MACE 0.3.16 calculations with MACE-MPA-0 gave the density, maximum zone-centre phonon frequency without LO shift and minimum optical phonon frequency of the 10 crystals that contain silver set out in the table.

```
crystal             density (g/cm³)  max. phonon at Γ, no LO shift (cm⁻¹)  min. optical phonon at Γ (cm⁻¹)
NiCu4Ag (Cm)                   9.07                                226.31                              109
AgMo (P2_1/m)                 10.03                                166.29                               85
ScAgPBr (R3m)                  4.41                                279.16                               81
Ta2AgAu (Pmmm)                15.92                                163.02                               71
Ag2HgO2 (I4/mmm)               9.04                                494.29                               40
InAgO2 (P6_3/mmc)              6.79                                551.95                               33
Cu6Ag6Sn3Sb (Pmm2)             9.08                                162.15                               30
CoAgSi2As2 (R3m)               6.03                                277.23                              -48
NaAgH2O2 (Pm)                  3.84                               3668.10                             -117
SrLaAgTeO6 (F-43m)             6.33                                666.72                             -243
```

The density is highest for Ta2AgAu (15.92 g/cm³) and lowest for NaAgH2O2 (3.84 g/cm³). On the whole, crystals with a higher maximum zone-centre phonon frequency without LO shift have a lower density. The tendency is not without exceptions.

Ag2HgO2 goes against this: its maximum zone-centre phonon frequency without LO shift is higher than that of CoAgSi2As2 (494.29 cm⁻¹ against 277.23 cm⁻¹), yet its density is higher (9.04 g/cm³ against 6.03 g/cm³). With a maximum zone-centre phonon frequency without LO shift of 163.02 cm⁻¹, Ta2AgAu is very near Cu6Ag6Sn3Sb at 162.15 cm⁻¹. The density is another matter: 15.92 g/cm³ against 9.08 g/cm³.

In the table below, any negative phonon frequency is an imaginary one. Where one appears, the structure is not stable as it stands. Whether every crystal here can actually be made is not something these calculations tell us. Some are known only on paper.